We calculate surface energy and mean nearest-neighbour distance for 16 films that contain aluminium with PET-MAD-S 1.6+D3(BJ), running UPET 0.3.1, and list the results below.

| crystal | crystal structure | film | surface energy (J/m²) | mean nearest-neighbour distance (Å) |
|---|---|---|---|---|
| AlGa2Sb2As(100) | Imm2 | 4.3 Å | 0.65 | 2.5168 |
| AlBN2(11-20) | R3m | 8.5 Å | 1.53 | 1.5925 |
| Al2GaBSb2As2(010) | Cm | 4.0 Å | 0.68 | 2.2651 |
| AlGa4P5(11-20) | R3m | 7.7 Å | 1.06 | 2.3253 |
| AlP(10-10) | wurtzite | 6.7 Å | 1.02 | 2.2886 |
| Al2Ga3InSb6(010) | Cm | 6.6 Å | 0.74 | 2.6517 |
| Al4GeO8(001) | C2/m | 22.7 Å | 1.96 | 1.7832 |
| AlInAs2(11-20) | R3m | 4.2 Å | 0.67 | 2.4481 |
| Al2InSb3(11-20) | P3m1 | 6.7 Å | 0.70 | 2.6733 |
| YSc2Al2N5(100) | C2/m | 4.6 Å | 3.47 | 1.8940 |
| AlInP2(11-20) | R3m | 16.2 Å | 0.94 | 2.3892 |
| Sc3AlInN5(010) | Cm | 8.9 Å | 1.55 | 2.1224 |
| Al4C3(11-20) | R-3m | 6.7 Å | 2.20 | 1.9402 |
| Al3GaSb4(11-20) | R3m | 8.8 Å | 0.76 | 2.6444 |
| Al4GaAsP4(11-20) | R3m | 5.8 Å | 1.13 | 2.3365 |
| Al2Ga2InAs5(010) | Cm | 4.1 Å | 0.71 | 2.4207 |

We see a general tendency for a larger mean nearest-neighbour distance to go with a lower surface energy. AlInP2(11-20) and Al2GaBSb2As2(010) do not fit the tendency. With the larger mean nearest-neighbour distance (2.3892 Å against 2.2651 Å), AlInP2(11-20) still has the higher surface energy (0.94 J/m² against 0.68 J/m²).